The table below lists formation energy and mean nearest-neighbour distance for 11 crystals that contain carbon, calculated with r2SCAN in VASP 6.6.1.

| crystal | formation energy (eV/atom) | mean nearest-neighbour distance (Å) |
|---|---|---|
| Nb3V2CN4 (Amm2) | −1.100 | 2.1580 |
| Ti5Al2C3 (R-3m) | −0.885 | 2.2576 |
| HfTa3C2 (C2/m) | −0.722 | 2.2052 |
| TiAlWC (P6_3mc) | −0.527 | 2.2736 |
| Ta2Mo2CN (P2/m) | −0.525 | 2.1332 |
| Nb5C6 (P6_3/mcm) | −0.237 | 2.2119 |
| Cs2PtC2 (P-3m1) | −0.226 | 2.2360 |
| CaC2 (R-3m) | −0.165 | 1.7007 |
| WMoSiC (P3m1) | −0.037 | 2.2874 |
| SiC (C2/m) | 0.211 | 1.7604 |
| GaIn3Tl4C6 (Pm) | 1.174 | 2.2024 |

The mean nearest-neighbour distance ranges from 1.7007 Å for CaC2 to 2.2874 Å for WMoSiC. The mean nearest-neighbour distance does not follow the formation energy in any evident way here.